We calculate the maximum zone-centre phonon frequency without LO shift, minimum optical phonon frequency and mean nearest-neighbour distance of 7 crystals that contain zirconium with PET-OMat-S, using UPET 0.3.1, and collect the results in the table below.

```
crystal,structure,"max. phonon at Γ, no LO shift (cm⁻¹)",min. optical phonon at Γ (cm⁻¹),mean nearest-neighbour distance (Å)
ZrHf2VO8,Pmm2,676.3,-93,2.04
ZrGe5Pb4,I-4,219.5,24,2.74
Zr2VCN2,Immm,662.2,140,2.22
Zr2C,R-3m,549.7,169,2.30
ZrTi2CN2,P3m1,620.7,146,2.18
ZrNbSiB,R3m,528.1,170,2.43
ZrHfV4N6,C2/m,640.5,-120,2.07
```

As a rule, where the mean nearest-neighbour distance is larger, the maximum zone-centre phonon frequency without LO shift is lower. Compare Zr2VCN2 with ZrTi2CN2: Zr2VCN2 has the larger mean nearest-neighbour distance, 2.22 Å against 2.18 Å, while its maximum zone-centre phonon frequency without LO shift of 662.2 cm⁻¹ is higher than the 620.7 cm⁻¹ of ZrTi2CN2. The mean nearest-neighbour distance ranges from 2.04 Å for ZrHf2VO8 to 2.74 Å for ZrGe5Pb4. We list imaginary phonon frequencies as negative numbers here. Any negative entry shows that the structure is unstable in this form. The calculations do not establish that each crystal can be made, and a few of them exist only on paper.